The table below lists the transverse speed of sound, elastic constant C13 and maximum zone-centre phonon frequency without LO shift of 14 crystals of space group P4/mmm, calculated with PET-OMat-S+D3(BJ) in UPET. The mean atomic mass requires no calculation of the kind reported here, since it is fixed by the chemical formula.

| crystal | transverse speed of sound (km/s) | mean atomic mass (u) | C13 (GPa) | max. phonon at Γ, no LO shift (cm⁻¹) |
|---|---|---|---|---|
| RbKIBr | 1.406 | 82.8 | 3.00 | 117.3 |
| Rb2ICl | 1.411 | 83.3 | 5.88 | 114.3 |
| CsNaPb2Br6 | 1.441 | 105.0 | 5.50 | 152.3 |
| CsNaPb2Cl6 | 1.696 | 78.3 | 4.81 | 235.9 |
| K2CuCl4 | 1.933 | 40.5 | 8.88 | 293.3 |
| K2NiCl4 | 2.114 | 39.8 | 8.74 | 352.6 |
| ScInN2 | 4.274 | 46.9 | 118.06 | 519.9 |
| LiMg6InO8 | 4.975 | 24.7 | 96.99 | 663.0 |
| Sc2AlInN4 | 5.012 | 36.0 | 106.90 | 753.7 |
| ScAl2InN4 | 5.215 | 33.7 | 136.47 | 750.7 |
| Sc5InN6 | 5.273 | 35.3 | 108.64 | 638.3 |
| YSc2AlN4 | 5.511 | 32.7 | 100.71 | 786.9 |
| Sc2AlGaN4 | 5.618 | 30.3 | 118.72 | 735.9 |
| YSc5N6 | 5.696 | 33.1 | 90.59 | 636.3 |

Crystals with a higher transverse speed of sound tend to have a lower mean atomic mass, although the trend is not without exceptions. One departure from the trend concerns Sc5InN6 and LiMg6InO8. With 5.273 km/s against 4.975 km/s, Sc5InN6 has the higher transverse speed of sound, but its mean atomic mass (35.3 u) is higher than that of LiMg6InO8 (24.7 u). With a transverse speed of sound of 5.696 km/s, YSc5N6 stands at the top of the set. RbKIBr stands at the bottom, with 1.406 km/s. The mean transverse speed of sound is 5.228 km/s for the 7 entries that contain nitrogen and 2.139 km/s for all other entries.